Unnamed-code calculations at the PBEsol level gave the surface energy, work function and density of states near the Fermi level of the 7 films with (10-11) faces that contain boron listed here.

```
crystal      crystal structure    film  surface energy (J/m²)  work function (eV)  DOS within 0.2 eV of the Fermi level (states/eV per atom)
MgB2(10-11)             P6/mmm   6.3 Å                   2.11                 3.8                                                       0.39
VB2(10-11)              P6/mmm  11.7 Å                   2.45                 4.8                                                       0.35
HfB2(10-11)             P6/mmm  14.9 Å                   3.29                 4.4                                                       0.18
ZrB2(10-11)             P6/mmm   6.5 Å                   3.15                 4.1                                                       0.33
NbB2(10-11)             P6/mmm   8.3 Å                   2.18                 4.4                                                       0.25
CrB2(10-11)             P6/mmm   9.6 Å                   1.42                 5.2                                                       0.48
TiB2(10-11)             P6/mmm  10.1 Å                   3.51                 4.6                                                       0.31
```

The highest surface energy belongs to TiB2(10-11), the lowest to CrB2(10-11). Crystals with a higher surface energy mostly have a lower density of states near the Fermi level. ZrB2(10-11) runs against this: its surface energy is higher than that of NbB2(10-11) (3.15 J/m² against 2.18 J/m²), but its density of states near the Fermi level is higher (0.33 states/eV per atom against 0.25 states/eV per atom).